# Table of estimated Vickers hardness, longitudinal speed of sound and Debye temperature for crystals that contain phosphorus

Listed here are estimated Vickers hardness, longitudinal speed of sound and Debye temperature for 17 crystals that contain phosphorus. The values were obtained from calculations with r2SCAN in VASP.

\begin{tabular}{lrrrr}
\hline
crystal & structure & estimated Vickers hardness (GPa) & longitudinal speed of sound (km/s) & elastic Debye temperature (K) \\
\hline
B4As3P & P-43m & 21.9 & 8.53 & 767.4 \\
AlGa2BP2N2 & Pm & 13.6 & 7.98 & 649.0 \\
Al3As2P & P3m1 & 7.2 & 6.62 & 448.0 \\
Al4As3P & Pmm2 & 7.1 & 6.48 & 437.3 \\
Al4As3P & P-43m & 7.1 & 6.48 & 437.1 \\
Al4As3P & Amm2 & 7.1 & 6.48 & 437.0 \\
Al3AsPN & P3m1 & 6.9 & 7.13 & 486.6 \\
Al2InP3 & Imm2 & 6.9 & 6.62 & 440.7 \\
GaInP2 & P-4m2 & 6.6 & 5.50 & 364.1 \\
Al3GaSbAs2P & Pm & 6.6 & 5.72 & 380.6 \\
In2PN & Pmc2\_1 & 6.1 & 5.13 & 327.7 \\
Ga4Sb3P & Pmm2 & 5.9 & 4.59 & 299.5 \\
In4SbP2N & Pmm2 & 4.8 & 4.47 & 274.9 \\
In2AsP & Pmn2\_1 & 4.8 & 4.53 & 274.9 \\
In3As2P & I-4m2 & 4.6 & 4.40 & 265.3 \\
In4SbAsP2 & P-42m & 4.4 & 4.32 & 256.4 \\
In4SbAs2P & P-42m & 4.1 & 4.09 & 240.8 \\
\hline
\end{tabular}

In general, the longitudinal speed of sound is higher where the Debye temperature is higher. The mean longitudinal speed of sound is 4.88 km/s for the 8 crystals that contain indium and 6.67 km/s for all others. Of the listed crystals, B4As3P has the highest longitudinal speed of sound, at 8.53 km/s, and In4SbAs2P the lowest, at 4.09 km/s.